# A table of change in volume per atom, maximum atomic spin moment and gap between filled and empty levels for point defects in crystals that contain lanthanum

What follows is a table of 7 point defects in crystals that contain lanthanum together with their change in volume per atom, maximum atomic spin moment and gap between filled and empty levels. The values are not measured but calculated, using HSE06 as implemented in the unnamed code.

| crystal | crystal structure | defect | change in volume (%) | max. spin moment of an atom (μB) | gap between filled and empty levels (eV) |
|---|---|---|---|---|---|
| LaCO | C2/m | Ti-doped, cell of 24 atoms | -6.645 | 0.1 | 0.613 |
| LaCuO2 | R-3m | 12.5% Cd | 1.597 | 0.2 | 0.763 |
| LaAsO4 | I4_1/a | Ge-doped, cell of 24 atoms | 0.810 | 0.2 | 0.364 |
| LaGaS2O | Pbcm | As-doped, cell of 40 atoms | 4.495 | 0.3 | 1.121 |
| BaLa2PdO5 | P4/mbm | Cl-doped, cell of 36 atoms | 3.822 | 0.7 | 2.316 |
| La2MgHfO6 | P2_1/c | N-doped, cell of 40 atoms | 0.462 | 0.7 | 2.353 |
| Ba2LaRuO6 | P-1 | Se-doped, cell of 40 atoms | 3.752 | 1.9 | 2.043 |

Of the crystals listed, N-doped La2MgHfO6 has the largest gap between filled and empty levels, 2.353 eV, and Ge-doped LaAsO4 the smallest, at 0.364 eV. Comparing the maximum atomic spin moment with the gap between filled and empty levels, one finds that the two mostly rise together, a larger maximum atomic spin moment going with a larger gap between filled and empty levels in most of the table. The tendency does not hold everywhere. Compared with N-doped La2MgHfO6, Se-doped Ba2LaRuO6 has the larger maximum atomic spin moment (1.9 μB against 0.7 μB) but a gap between filled and empty levels that is smaller, 2.043 eV against 2.353 eV.